Mean nearest-neighbour distance and formation energy across crystals that contain titanium

For this table we took 10 crystals that contain titanium and ran PET-MAD-S 1.6 calculations in UPET 0.3.1 to get their mean nearest-neighbour distance and formation energy. The mean atomic mass column came from the formulas, not from the calculations.

| crystal | structure | mean atomic mass (u) | mean nearest-neighbour distance (Å) | formation energy (eV/atom) |
|---|---|---|---|---|
| TiAl2 | Pmmn | 34 | 2.803 | -0.199 |
| BaTiF6 | P2/m | 37 | 2.084 | -3.494 |
| TiAl6Mo | Cmmm | 38 | 2.682 | -0.414 |
| TiNbAl5Mo | P4/mmm | 46 | 2.755 | -0.289 |
| HfTi7S8 | P-6m2 | 48 | 2.491 | -1.678 |
| Ti2SnC | P6_3/mmc | 57 | 2.347 | -0.838 |
| Ti2IrMoSi4 | Pm | 62 | 2.468 | -0.536 |
| HfTiSi2 | P2_1/m | 71 | 2.516 | -0.813 |
| TiPtSi2 | Pmn2_1 | 75 | 2.517 | -0.586 |
| HfTiCu2Ge2 | Cmcm | 83 | 2.562 | -0.507 |

Crystals whose mean nearest-neighbour distance was larger usually had a formation energy that was higher as well, with some exceptions. An exception we marked was HfTiSi2. Its mean nearest-neighbour distance of 2.516 Å was larger than the 2.468 Å of Ti2IrMoSi4, but its formation energy of -0.813 eV/atom came out lower than the -0.536 eV/atom of Ti2IrMoSi4. The largest mean nearest-neighbour distance in the table belonged to TiAl2 (2.803 Å), and the smallest mean nearest-neighbour distance belonged to BaTiF6 (2.084 Å).